I calculated the net spin moment per atom and band gap of 10 single layers with HSE06 in VASP 6.6.1, and the table below lists the results. The crystal structures were relaxed beforehand with PBE, not with the method used here.

\begin{tabular}{lrr}
\hline
crystal & net moment per atom (μB) & band gap (eV) \\
\hline
HfVTe2Se2 & 0.3 & 0.0 \\
VTeSe & 0.3 & 0.4 \\
Cr2Si2TeS5 & 0.6 & 1.8 \\
CrMoGe2Te6 & 0.6 & 0.9 \\
MnBi2S4 & 0.7 & 1.8 \\
MnBi2Te4 & 0.7 & 1.5 \\
CrS2 & 0.7 & 0.0 \\
GdLuBr6 & 0.9 & 5.4 \\
MnPS3 & 1.0 & 2.0 \\
FeCl3 & 1.2 & 2.9 \\
\hline
\end{tabular}

I get a mean net spin moment per atom of 0.5 μB for the 5 crystals that contain tellurium and 0.9 μB for the remaining ones. As a rule, a larger band gap goes with a larger net spin moment per atom in this table. Cr2Si2TeS5 does not fit this: its band gap is larger than that of CrS2 (1.8 eV against 0.0 eV), yet its net spin moment per atom is smaller (0.6 μB against 0.7 μB).